## Calculated outward shift of the neighbours, defect formation energy and maximum gap near the Fermi level for point defects in crystals that contain cadmium

We look at 8 point defects in crystals that contain cadmium. Their outward shift of the neighbours, defect formation energy and maximum gap near the Fermi level were calculated with PBEsol. The code was the unnamed code.

| crystal | crystal structure | defect | mean outward shift of neighbours (Å) | defect formation energy (eV) | max. gap near the Fermi level (eV) |
|---|---|---|---|---|---|
| Mg2Cd3Te3Se2 | Cm | Mg vacancy (next to 3 Se and 1 Te), cell of 29 atoms | -0.14 | 4.08 | 1.209 |
| Zn3CdO4 | P3m1 | O vacancy (site 2 of 4), cell of 31 atoms | -0.14 | 3.95 | 0.229 |
| MgZnCdTe3 | P3m1 | Te vacancy (next to 4 Mg), cell of 47 atoms | -0.37 | 3.27 | 1.011 |
| Zn5CdTe6 | Cm | Te vacancy (site 3 of 6), cell of 23 atoms | -0.03 | 3.13 | 1.106 |
| Zn3Cd3Te4Se2 | P3m1 | Te vacancy (site 3 of 4), cell of 35 atoms | -0.10 | 3.07 | 0.213 |
| CdHgSeS | Pmm2 | S vacancy, cell of 31 atoms | -0.14 | 1.95 | 0.860 |
| MgCdSeS | Pmm2 | S-on-Se antisite, cell of 32 atoms | -0.09 | -0.29 | 1.597 |
| Cd2TeSe | Cm | Se-on-Te antisite (site 1 of 3), cell of 24 atoms | -0.12 | -0.34 | 0.278 |

The maximum gap near the Fermi level ranges from 0.213 eV for the Te vacancy in Zn3Cd3Te4Se2 to 1.597 eV for the S-on-Se antisite in MgCdSeS. Knowing the maximum gap near the Fermi level of a crystal here does not help to guess its outward shift of the neighbours. Consider the 3 crystals that contain magnesium. On average their maximum gap near the Fermi level is 1.272 eV. The remaining crystals average 0.537 eV. The defect energies assume neutral defects. The reference for exchanged atoms is the pure elements.